Surface energy and mean nearest-neighbour distance for films with (010) faces

Listed here are 8 films with (010) faces with their surface energy and mean nearest-neighbour distance. All values were calculated with MACE-MPA-0+D3(BJ) in MACE 0.3.16.

| crystal | crystal structure | film | surface energy (J/m²) | mean nearest-neighbour distance (Å) |
|---|---|---|---|---|
| BiSbO4(010) | Cmmm | 3.7 Å | 0.9 | 2.0943 |
| BaPSe3(010) | P2_1/c | 16.3 Å | 0.5 | 2.4304 |
| ZrHfO4(010) | Pc | 5.0 Å | 1.7 | 2.0223 |
| Mg3ZnO4(010) | C2/m | 4.5 Å | 2.4 | 2.0477 |
| LiTaO3(010) | Cmcm | 3.8 Å | 3.0 | 1.9178 |
| IrAs2(010) | P2_1/c | 12.2 Å | 1.8 | 2.4198 |
| ZnCdO2(010) | Pmc2_1 | 6.0 Å | 0.9 | 1.9938 |
| BaSr4O5(010) | Immm | 5.2 Å | 0.6 | 2.4539 |

- Of all entries, LiTaO3(010) has the highest surface energy (3.0 J/m²) and BaPSe3(010) the lowest (0.5 J/m²).
- In general, a higher surface energy goes with a smaller mean nearest-neighbour distance in this table, though not in every case.
- One case against the tendency: IrAs2(010), with a higher surface energy than ZnCdO2(010) (1.8 J/m² against 0.9 J/m²), has a mean nearest-neighbour distance of 2.4198 Å, which is larger than the 1.9938 Å of ZnCdO2(010).